Crystals that contain cadmium: maximum zone-centre phonon frequency without LO shift and density

9 crystals that contain cadmium were calculated with r2SCAN in the unnamed code. The table gives their maximum zone-centre phonon frequency without LO shift and density.

```
crystal      structure  max. phonon at Γ, no LO shift (cm⁻¹)  density (g/cm³)
CdAu         NiAs type                                 166.8           11.589
ZnCdSe2         Pmn2_1                                 211.6            5.440
CdCu2SnSe4       I-42m                                 228.4            5.699
Zn2Cd2SeS3        P3m1                                 329.2            4.758
CdO2              Pa-3                                 873.0            6.394
MgCdHg3Se5        Imm2                                 288.3            6.552
Zn2Cd2Te3Se         C2                                 195.5            5.638
Cd2Hg2Te3Se       P3m1                                 164.4            6.658
KCdSb           P4/nmm                                 144.7            4.703
```

The maximum zone-centre phonon frequency without LO shift and the density do not follow each other in any clear way here. CdAu and Cd2Hg2Te3Se have nearly the same maximum zone-centre phonon frequency without LO shift, 166.8 cm⁻¹ and 164.4 cm⁻¹, but clearly different densities, 11.589 g/cm³ and 6.658 g/cm³. 6 entries contain selenium. Their density averages 5.791 g/cm³, compared with 7.562 g/cm³ for the others.